## Point defects in crystals that contain mercury and their calculated maximum gap near the Fermi level and distance to the site's neighbours

This table gathers calculated values of the maximum gap near the Fermi level and distance to the site's neighbours for 8 point defects in crystals that contain mercury. All of them come from r2SCAN calculations run in the unnamed plane-wave code.

| crystal | crystal structure | defect | max. gap near the Fermi level (eV) | mean distance to neighbours (Å) |
|---|---|---|---|---|
| Mg2CdHgTe4 | P3m1 | In-doped, cell of 32 atoms | 0.929 | 2.915 |
| Cd5HgSe5S | R3 | P-doped, cell of 48 atoms | 0.841 | 2.497 |
| MgCd2Hg2Te5 | I-4m2 | Sb-doped, cell of 30 atoms | 0.548 | 2.739 |
| Cd3Hg2SeS4 | I-4m2 | Zn-doped, cell of 30 atoms | 0.522 | 2.358 |
| ZnHgSeS | Pmm2 | Cl-doped, cell of 32 atoms | 0.481 | 2.784 |
| Ag2HgSiTe2Se2 | C2 | Zn-doped, cell of 32 atoms | 0.468 | 2.645 |
| Mg2Zn2Hg3Te7 | Cm | 14.3% Sb | 0.327 | 2.753 |
| Cu2HgSiTe4 | I-42m | Zn-doped, cell of 32 atoms | 0.257 | 2.666 |

The values for distance to the site's neighbours and maximum gap near the Fermi level appear unrelated in this table. The largest maximum gap near the Fermi level in this set belongs to In-doped Mg2CdHgTe4 (0.929 eV), and the smallest maximum gap near the Fermi level belongs to Zn-doped Cu2HgSiTe4 (0.257 eV).